## Density of states near the Fermi level and work function for films with (110) faces

Using PBEsol as implemented in VASP, the density of states near the Fermi level and work function were calculated for 21 films with (110) faces. The results are shown below.

```
crystal	crystal structure	film	DOS within 0.2 eV of the Fermi level (states/eV per atom)	work function (eV)
Hf4TiN5(110)	I4/mmm	8.9 Å	0.44	2.24
ZrC(110)	–	8 Å, Zr at the surface	0.47	3.55
Mg2ZnPd(110)	P4/mmm	9.1 Å	0.40	4.01
Li2AgPb(110)	–	9 Å, Pb at the surface	0.39	4.03
ZrTiSi4(110)	F222	8.5 Å	0.61	4.04
ZrCo2Sn(110)	Heusler	8.8 Å	0.75	4.04
Al5Ni2(110)	C2/m	10.6 Å	0.45	4.12
TiAl(110)	P4/mmm	5.9 Å	1.24	4.12
WMoN(110)	I4_1md	4.5 Å	0.97	4.27
HfCo2Sn(110)	–	9 Å, Sn at the surface	0.74	4.57
InFeCo2(110)	Heusler	4.2 Å	1.26	4.61
Mn2AlAu(110)	Pmmm	9.0 Å	0.84	4.68
Ni4Au2SnSb(110)	–	9 Å, Sb at the surface	0.64	4.78
Co3Ni(110)	P4/mmm	3.4 Å	1.25	4.82
HgRu2Si(110)	P4/mmm	6.2 Å	1.09	4.82
CoRuSi4(110)	C2/m	10.7 Å	0.41	4.82
Cu2Au(110)	–	8 Å, Au at the surface	0.32	5.06
BeOs2Si(110)	–	8 Å, Be at the surface	0.73	5.07
NiCu(110)	CsCl type	9.8 Å	1.33	5.07
Cd2SeS(110)	P4/mmm	11.0 Å	0.08	5.15
MnCo2Ni2Pt2W(110)	–	8 Å, W at the surface	1.18	5.27
```

If we sort the crystals by density of states near the Fermi level, the work function goes up and down without a clear pattern. Of the crystals in the table, MnCo2Ni2Pt2W(110) has the largest work function, 5.27 eV, and Hf4TiN5(110) the smallest, 2.24 eV.